For this part of the report, 6 single layers were calculated with PBEsol+U in VASP 6.6.1, and their band gap and net spin moment per atom are given in the table. For the geometry, structures that had previously been relaxed with PBEsol were used.

```
crystal,band gap (eV),net moment per atom (μB)
CrCoS2Cl2,0.00,0.8
CrCoS2Br2,0.00,0.8
MnFeBr4,2.41,1.5
MnNi2Cl6,2.56,1.0
MnFeCl4,2.84,1.5
CdNi2Cl6,3.23,0.4
```

For the 3 crystals that contain manganese, the mean net spin moment per atom came to 1.3 μB, compared with 0.7 μB for all the others. Within this set of crystals, band gap and net spin moment per atom showed no clear connection.